Calculated with LDA in CP2K, the outward shift of the neighbours, maximum gap near the Fermi level and maximum shift of a host atom of 15 point defects in crystals that contain tellurium are set out below.

\begin{tabular}{lrrrrr}
\hline
crystal & crystal structure & defect & mean outward shift of neighbours (Å) & max. gap near the Fermi level (eV) & max. shift of a host atom (Å) \\
\hline
Mo4Te2Se5S & Pm & Se-on-Te antisite (site 2 of 2), cell of 24 atoms & 0.0 & 0.532 & 0.03 \\
SnBi4Te7 & P-3m1 & Bi-on-Te antisite (site 1 of 4), cell of 36 atoms & 0.0 & 0.209 & 0.04 \\
Sb2Te2Se & – & Te-on-Se antisite, sheet, cell of 35 atoms & 0.0 & 0.799 & 0.06 \\
Ge3TeSeS & P3m1 & Te-on-Se antisite, cell of 24 atoms & 0.1 & 0.235 & 0.11 \\
Sn4Te2SeS & P2/m & S-on-Te antisite (site 1 of 2), −1.5\% biaxial strain in the (001) plane, cell of 32 atoms & -0.2 & 0.277 & 0.15 \\
TlBiTeSe & R3m & Bi vacancy, cell of 27 atoms & 0.1 & 0.414 & 0.17 \\
Bi3SbTe6 & – & Te vacancy (site 1 of 6), sheet, cell of 19 atoms & -0.1 & 0.478 & 0.21 \\
Ge2As2Te5 & P-3m1 & As vacancy, cell of 35 atoms & 0.0 & 0.313 & 0.29 \\
Ge2SnTe2Se & P3m1 & Sn vacancy, cell of 23 atoms & 0.1 & 0.359 & 0.30 \\
CdTe & zinc blende & Te-on-Cd antisite, cell of 32 atoms & 0.2 & 0.551 & 0.31 \\
Zn2HgTe2Se & Cm & Hg-on-Se antisite, +4.5\% biaxial strain in the (10-10) plane, cell of 24 atoms & 0.1 & 0.231 & 0.37 \\
Hg3Te2Br2 & I2\_13 & Br-on-Te antisite, cell of 28 atoms & 0.2 & 1.244 & 0.44 \\
Ge2TeS & Pm & Te vacancy, +0.8\% biaxial strain in the (001) plane, cell of 31 atoms & -0.1 & 0.248 & 0.56 \\
Cd5Te4Se & R3m & Te vacancy (site 3 of 4), cell of 29 atoms & -0.4 & 0.442 & 0.89 \\
In2TeSe & Pmn2\_1 & In vacancy (site 1 of 4), cell of 31 atoms & -0.4 & 0.367 & 1.65 \\
\hline
\end{tabular}

At 1.65 Å, the maximum shift of a host atom of the In vacancy in In2TeSe is the largest in the table. The maximum shift of a host atom of the Se-on-Te antisite in Mo4Te2Se5S, at 0.03 Å, is the smallest. In this table the maximum shift of a host atom and the outward shift of the neighbours show no clear relation.